The table below lists the electron affinity and ionisation energy of 7 films that contain cadmium, as calculated with PBE in Quantum ESPRESSO 7.5.

```
crystal	crystal structure	film	electron affinity (eV)	ionisation energy (eV)
BaCdSbF(100)	P4/nmm	4.6 Å	3.013	3.69
SrZnCdP2(0001)	–	15 Å, Zn at the surface	4.462	4.94
ZnCd3O4(010)	C2/m	4.9 Å	4.856	4.92
CdPbTe2(11-20)	R-3m	6.7 Å	4.516	4.62
Zn3Cd2Te3Se2(11-20)	R3m	8.7 Å	3.964	5.44
Cd4HgS5(100)	I-4m2	4.2 Å	4.111	5.87
CdHgAsI(11-20)	R3m	6.9 Å	4.032	5.53
```

The electron affinity is largest for ZnCd3O4(010), at 4.856 eV, and smallest for BaCdSbF(100), at 3.013 eV. Comparing the ionisation energy with the electron affinity across the table reveals no consistent pattern. A mean electron affinity of 4.427 eV is found for the 3 crystals that contain zinc, as against 3.918 eV for the rest of the table.